## Calculated phonon-limited hole mobility at 300 K, lattice parameter a, minimum direct gap and phonon-limited electron mobility at 300 K of crystals with the half-Heusler structure

VASP was used with r2SCAN to calculate the phonon-limited hole mobility at 300 K, lattice parameter a, minimum direct gap and phonon-limited electron mobility at 300 K of the 18 crystals with the half-Heusler structure tabulated below. For the mobility, the bands were fitted to HSE06 in VASP, and the electron–phonon couplings come from a GGA in Quantum ESPRESSO.

```
crystal,hole mobility at 300 K (cm²/(V s)),a (Å),minimum direct gap (eV),electron mobility at 300 K (cm²/(V s))
BaSrSi,25,7.838,0.4,19.17
ZrIrAs,331,6.126,0.6,1747.33
ScRhTe,559,6.282,0.8,132.61
ScPdAs,943,6.104,0.9,70.13
ScAuGe,758,6.239,1.0,197.21
HfAlAu,40,6.238,1.0,365.57
TiGaAu,34,6.051,1.1,212.51
HfGaAu,79,6.213,1.2,331.31
ScPdSb,611,6.348,1.3,95.57
TiPdSn,57,6.176,1.3,141.61
ZrPdGe,151,6.136,1.5,159.57
TiPdGe,70,5.921,1.6,104.48
HfPdGe,133,6.091,1.8,148.72
TaRuP,157,5.826,1.9,590.81
TaIrGe,108,5.987,2.0,527.20
LiZnP,138,5.703,2.2,240.99
LiMgN,24,4.955,3.2,347.54
LiAlC,129,4.897,3.8,983.00
```

Of the crystals listed, BaSrSi has the smallest minimum direct gap (0.4 eV) and LiAlC the largest (3.8 eV). As a rule, though not without exception, a larger minimum direct gap is accompanied by a smaller lattice parameter a in this set. ScPdSb and ZrIrAs go against this tendency. The minimum direct gap of ScPdSb is larger (1.3 eV compared with 0.6 eV), but its lattice parameter a, at 6.348 Å, is larger than the 6.126 Å of ZrIrAs. Of the crystals in the table, 3 contain lithium. Their mean minimum direct gap is 3.1 eV, whereas the others average 1.2 eV.